Calculated band gap and effective hole mass of crystals that contain oxygen

Each row of the table below is one of 11 crystals that contain oxygen. The columns give the band gap and effective hole mass, which we calculated with PBE in SIESTA 5.4.2.

| crystal | structure | band gap (eV) | hole mass (mₑ) |
|---|---|---|---|
| KTaBi2O6 | P4mm | 1.6 | 1.213 |
| LaSc2BiO6 | R32 | 1.8 | 3.295 |
| SiSn3O8 | P3m1 | 1.5 | 2.654 |
| Ca2WMoO8 | C2 | 3.1 | 3.550 |
| Ta2NbPO10 | Pm | 1.7 | 1.927 |
| Rb2Sn2O3 | R-3m | 1.3 | 0.256 |
| MgSiO3 | C2/m | 4.2 | 2.658 |
| HfAl2GeO6 | P4/mmm | 2.0 | 2.117 |
| BaCdSeO | Pm | 0.4 | 0.492 |
| MgZnSn2O6 | R3 | 1.8 | 2.314 |
| GaPO4 | C222_1 | 4.1 | 3.323 |

The band gap and the effective hole mass tended to move together. Crystals whose band gap was larger mostly had an effective hole mass that was larger. The trend did not hold for every pair. Ta2NbPO10 had the larger band gap (1.7 eV against 1.5 eV), yet its effective hole mass (1.927 mₑ) was smaller than that of SiSn3O8 (2.654 mₑ). A calculation of this kind could not tell us whether all of these crystals can be made. Several of them exist only on paper.